**Mean nearest-neighbour distance, lattice parameter b and Debye temperature in a set of crystals of space group P2_1/c**

The values in the following table are mean nearest-neighbour distance, lattice parameter b and Debye temperature for 10 crystals of space group P2_1/c, all computed with PBEsol in Quantum ESPRESSO.

```
crystal,mean nearest-neighbour distance (Å),b (Å),elastic Debye temperature (K)
HfSe2,2.654,6.67,242
ZrO2,2.083,5.21,577
HfO2,2.073,5.17,467
ZrSnO4,2.071,5.14,565
CdP4,2.270,5.12,336
NbAlO4,1.919,4.87,654
TiO2,1.911,4.86,736
OsP4,2.213,4.67,548
RuP4,2.212,4.66,624
Ag2Te,2.828,4.40,174
```

The Debye temperature is highest for TiO2, with 736 K, and lowest for Ag2Te, with 174 K. Crystals with a higher Debye temperature tend to have a smaller mean nearest-neighbour distance, though not in every case. For RuP4 and HfO2 the order is different: RuP4 has the higher Debye temperature (624 K versus 467 K), while its mean nearest-neighbour distance (2.212 Å) is larger than that of HfO2 (2.073 Å). The 5 crystals that contain oxygen have a mean Debye temperature of 600 K, the others one of 385 K. For TiO2 736 K, ZrO2 577 K, HfO2 467 K, only one element changes, moving down a group, and the Debye temperature falls throughout.